### Calculated density of states near the Fermi level and volume per atom for crystals that contain gallium

For 9 crystals that contain gallium, we calculated the density of states near the Fermi level and volume per atom with PBEsol, using SIESTA 5.4.2. The results are collected in the following table. No calculation is involved in the mean atomic mass. It is fixed by the formula.

```
crystal     structure  DOS within 0.2 eV of the Fermi level (states/eV per atom)  volume per atom (Å³)  mean atomic mass (u)
V2GaN        P6_3/mmc                                                        0.8                 11.48                  46.4
TiGaNi          P-62m                                                        0.7                 13.50                  58.8
Ga4Ni3Pt         Cmmm                                                        0.5                 12.73                  81.3
GaNi        CsCl type                                                        0.4                 11.99                  64.2
SrGa2          P6/mmm                                                        0.4                 25.15                  75.7
Al2Ga       CdI2 type                                                        0.4                 16.51                  41.2
Li2GaPt         F-43m                                                        0.3                 13.59                  69.7
GaAu           P4/nmm                                                        0.3                 17.23                 133.3
Sc2Ga2As3N     I4/mmm                                                        0.2                 17.71                  58.5
```

V2GaN has the highest density of states near the Fermi level of all entries (0.8 states/eV per atom), while Sc2Ga2As3N has the lowest (0.2 states/eV per atom). On the whole, a larger volume per atom tends to come with a lower density of states near the Fermi level. An exception: SrGa2 has a volume per atom of 25.15 Å³ and Li2GaPt one of 13.59 Å³, so the volume per atom of SrGa2 is larger. Even so, the density of states near the Fermi level of SrGa2 (0.4 states/eV per atom) is higher than that of Li2GaPt (0.3 states/eV per atom). TiGaNi and Li2GaPt have nearly the same volume per atom (13.50 Å³ and 13.59 Å³), but clearly different values of the density of states near the Fermi level: 0.7 states/eV per atom and 0.3 states/eV per atom.